Calculated maximum zone-centre phonon frequency without LO shift, effective hole mass and shear modulus of crystals of space group P2_1/c

For 6 crystals of space group P2_1/c, the maximum zone-centre phonon frequency without LO shift, effective hole mass and shear modulus below were calculated with PBEsol in the unnamed code.

| crystal | max. phonon at Γ, no LO shift (cm⁻¹) | hole mass (mₑ) | shear modulus (GPa) |
|---|---|---|---|
| HgP4 | 461 | 0.243 | 20.83 |
| IrSnSe | 273 | 0.321 | 76.92 |
| BeAgN | 938 | 0.719 | 39.90 |
| La2ScGaO6 | 673 | 1.151 | 80.31 |
| La2ScInO6 | 628 | 1.154 | 69.98 |
| BeCuN | 956 | 1.273 | 45.99 |

Crystals with a higher maximum zone-centre phonon frequency without LO shift mostly have a larger effective hole mass. The tendency does not hold for BeAgN against La2ScInO6. With a maximum zone-centre phonon frequency without LO shift of 938 cm⁻¹ against 628 cm⁻¹, BeAgN still has an effective hole mass of 0.719 mₑ, which is smaller than the 1.154 mₑ of La2ScInO6.